## Computed formation energy, density, volume per atom and minimum direct gap for crystals that contain tin

Below are r2SCAN+D3(BJ) values of formation energy, density, volume per atom and minimum direct gap for 13 crystals that contain tin, all calculated with VASP 6.6.1.

| crystal | structure | formation energy (eV/atom) | density (g/cm³) | volume per atom (Å³) | minimum direct gap (eV) |
|---|---|---|---|---|---|
| SnBiPS6 | R3 | -0.2732 | 4.7 | 21.8 | 1.02 |
| Sn2SeS3 | P2_1/m | -0.5389 | 4.8 | 23.9 | 1.27 |
| HfSn3S8 | C2/m | -0.8792 | 4.8 | 22.9 | 1.45 |
| GeSnSe2S2 | Pm | -0.3467 | 5.0 | 22.9 | 0.72 |
| SnF4 | I4/mmm | -2.6354 | 5.1 | 12.8 | 4.26 |
| Sn2Se3S | Cm | -0.4688 | 5.5 | 25.5 | 1.27 |
| GeSnSe4 | P2/m | -0.2877 | 5.7 | 24.6 | 0.54 |
| ZnSnO2 | P4/nmm | -1.3363 | 6.2 | 14.5 | 1.62 |
| SnO2 | CdI2 type | -1.7145 | 6.3 | 13.3 | 2.59 |
| ZnCd2SnO4 | Pm | -1.2889 | 6.7 | 14.7 | 1.03 |
| GeSnBi4Se8 | Cm | -0.3786 | 7.0 | 28.0 | 0.18 |
| PtSnSe4 | P3m1 | -0.4304 | 7.2 | 24.1 | 1.26 |
| PtSnSe4 | P2/m | -0.4574 | 7.4 | 23.6 | 0.88 |

In most cases, the higher the formation energy, the smaller the minimum direct gap. The trend does not hold for SnBiPS6 and GeSnBi4Se8, among others: SnBiPS6 has the higher formation energy of the two (-0.2732 eV/atom against -0.3786 eV/atom) but a larger minimum direct gap (1.02 eV against 0.18 eV).

The formation energy is highest for SnBiPS6, at -0.2732 eV/atom, and lowest for SnF4, at -2.6354 eV/atom. Averaged over the 7 crystals that contain selenium, the formation energy is -0.4155 eV/atom, against -1.3546 eV/atom for the rest.

Such calculations leave open whether all of these crystals can be made. Several are so far only on paper.